The table below lists the surface energy, work function and mean nearest-neighbour distance of 10 films that contain selenium. All values were calculated with PBE in the unnamed plane-wave code.

| crystal | crystal structure | film | surface energy (J/m²) | work function (eV) | mean nearest-neighbour distance (Å) |
|---|---|---|---|---|---|
| Cu3Se2(100) | P-42_1m | 6.4 Å | 0.89 | 5.4 | 2.348 |
| Cu2GeSe3(010) | Cc | 6.0 Å | 0.29 | 5.2 | 2.398 |
| Cu3SbSe4(100) | I-42m | 14.3 Å | 0.49 | 5.0 | 2.416 |
| PdSe2(100) | Pbca | 15.8 Å | 0.24 | 4.9 | 2.484 |
| Nb2Se3(010) | P2_1/m | 6.9 Å | 0.73 | 4.8 | 2.498 |
| Ta4InTe4Se4(001) | F-43m | 16.8 Å | 0.17 | 4.6 | 2.630 |
| ScSb3Te2Se(11-20) | R3m | 4.2 Å | -0.04 | 4.5 | 2.734 |
| Sn2SeS(11-20) | R-3m | 10.5 Å | 0.36 | 4.2 | 2.803 |
| In2TeSe(110) | P4/mmm | 9.2 Å | 0.15 | 4.3 | 2.920 |
| PbSe(110) | rock salt | 6.6 Å | 0.51 | 4.4 | 3.026 |

The largest work function in the table belongs to Cu3Se2(100), with 5.4 eV. The smallest work function is that of Sn2SeS(11-20), with 4.2 eV. Crystals with a larger mean nearest-neighbour distance generally have a smaller work function, although the relation is not strict. A counterexample is provided by PbSe(110) and Sn2SeS(11-20). With a mean nearest-neighbour distance of 3.026 Å, PbSe(110) exceeds the 2.803 Å of Sn2SeS(11-20) in this respect, yet its work function is larger: 4.4 eV, as opposed to 4.2 eV for Sn2SeS(11-20). Taken as a group, the 3 crystals that contain copper reach a mean work function of 5.2 eV. The mean for the rest of the table is 4.5 eV.